For this report I calculated the electron affinity and ionisation energy of 17 single layers, using HSE06 in VASP 6.6.1, and the results are gathered in the table below. All structures had first been relaxed with PBEsol, and these relaxed structures were then used for the calculations.

```
crystal	electron affinity (eV)	ionisation energy (eV)
BiAsTeSe2	4.8	5.85
MgMnH4O4	1.3	3.18
SnSeS	5.0	6.66
GeSnSb4Te4Se4	4.6	5.08
GeSnO4	5.1	9.73
BiSb3TeSe5	4.7	5.73
SnC	2.9	4.94
WTeS	3.2	5.15
In2Se3	3.8	5.91
Zr2TiS6	5.3	6.65
Ge4Te2SeS	3.2	4.29
SnS	2.9	4.76
CrSnTe3	4.2	5.10
Na2ReI6	4.6	7.01
VCrCl6	4.9	7.83
HfSnSe3S	6.2	6.38
GePb3I8	3.6	6.65
```

Of the crystals in the table, HfSnSe3S has the largest electron affinity (6.2 eV) and MgMnH4O4 has the smallest electron affinity (1.3 eV). In most cases a higher ionisation energy goes with a larger electron affinity. GePb3I8 goes against this. Its ionisation energy is higher than that of BiSb3TeSe5 (6.65 eV against 5.73 eV), yet its electron affinity is smaller (3.6 eV against 4.7 eV).